This table holds calculated density, electronic permittivity and band gap of 7 crystals that contain oxygen. Method: PBEsol, program: VASP.

```
crystal,structure,density (g/cm³),electronic relative permittivity,band gap (eV)
LiBO2,P2_1/c,2.23,2.7,5.519
SiGeP2O,Cc,3.19,9.1,1.048
GeO2,P4_2/mnm,6.14,4.4,1.561
TaAlO4,P-4m2,7.71,5.4,3.007
NaLiZrMoO6,R3,4.47,5.6,2.397
Ca3As2O8,R-3m,4.04,3.5,3.896
AlHO2,Pnnm,3.59,3.3,6.097
```

The largest band gap belongs to AlHO2 (6.097 eV), the smallest to SiGeP2O (1.048 eV). Where the electronic permittivity is higher, the band gap is usually smaller. An exception: TaAlO4 has a higher electronic permittivity than GeO2 (5.4 against 4.4), while its band gap is larger (3.007 eV against 1.561 eV).